The following values of mean nearest-neighbour distance and surface energy for 9 films with (11-20) faces that contain sulfur are calculated, not measured. The calculations used PET-OMat-S+D3(BJ) as implemented in UPET 0.3.1.

```
crystal            crystal structure   film  mean nearest-neighbour distance (Å)  surface energy (J/m²)
RbGdS2(11-20)                   R-3m  6.1 Å                                2.825                   0.85
Ba2SO(11-20)                    R-3m  4.1 Å                                2.595                   0.49
CdS(11-20)                  wurtzite  4.1 Å                                2.480                   0.47
CdHgS2(11-20)                   P3m1  4.2 Å                                2.474                   0.38
Hf2P2S(11-20)                  P-3m1  3.8 Å                                2.461                   0.92
ZnS(11-20)                  wurtzite  7.7 Å                                2.282                   0.62
BeCdSeS(11-20)                   R3m  7.7 Å                                2.194                   0.50
ZnBeTeS(11-20)                   R3m  3.9 Å                                2.190                   0.21
ZnBe3Te2S2(11-20)                R3m  3.8 Å                                2.172                   0.50
```

The surface energy shows no obvious dependence on the mean nearest-neighbour distance across the table. The mean nearest-neighbour distance of CdS(11-20), 2.480 Å, is close to that of Hf2P2S(11-20), 2.461 Å. Their surface energy, however, is quite different, at 0.47 J/m² and 0.92 J/m². RbGdS2(11-20) has the largest mean nearest-neighbour distance in the table, at 2.825 Å, while ZnBe3Te2S2(11-20) has the smallest, at 2.172 Å.